For 14 films that contain hafnium, the density of states near the Fermi level and work function below were calculated with r2SCAN using the unnamed plane-wave code.

```
crystal,crystal structure,film,DOS within 0.2 eV of the Fermi level (states/eV per atom),work function (eV)
HfNi2Si2(100),I4/mmm,9.3 Å,0.64,4.71
HfCoNiSi2(010),C2/m,5.5 Å,0.83,4.65
Hf13Ta2Si10(101),–,"8 Å, Ta at the surface",0.65,4.02
Hf2Au(110),–,"9 Å, Au at the surface",1.21,4.00
Hf5Sn6Pb4(0001),–,"13 Å, Pb at the surface",0.62,3.97
Zr2HfN3(10-10),–,"8 Å, Hf at the surface",0.35,3.87
Zr3HfN4(100),Imm2,6.3 Å,0.51,3.85
ZrHfAg(001),–,"12 Å, Hf at the surface",1.45,3.85
HfNb2VC4(11-20),R3m,7.9 Å,0.38,3.65
ZrHfSi2(100),–,"11 Å, Zr at the surface",0.45,3.58
HfTi3N4(010),C2/m,7.6 Å,0.48,3.14
ZrHfTiN3(11-20),P3m1,7.8 Å,0.48,3.11
ZrHfNbN3(11-20),P3m1,6.3 Å,0.38,2.92
HfTi2CN2(110),I4/mmm,6.6 Å,0.27,2.90
```

Of these crystals, HfNi2Si2(100) has the largest work function, at 4.71 eV, and HfTi2CN2(110) the smallest work function, at 2.90 eV. Crystals with a larger work function mostly have a higher density of states near the Fermi level. Zr2HfN3(10-10) is an exception: its work function is larger than that of HfTi3N4(010) (3.87 eV against 3.14 eV), yet its density of states near the Fermi level is lower (0.35 states/eV per atom against 0.48 states/eV per atom).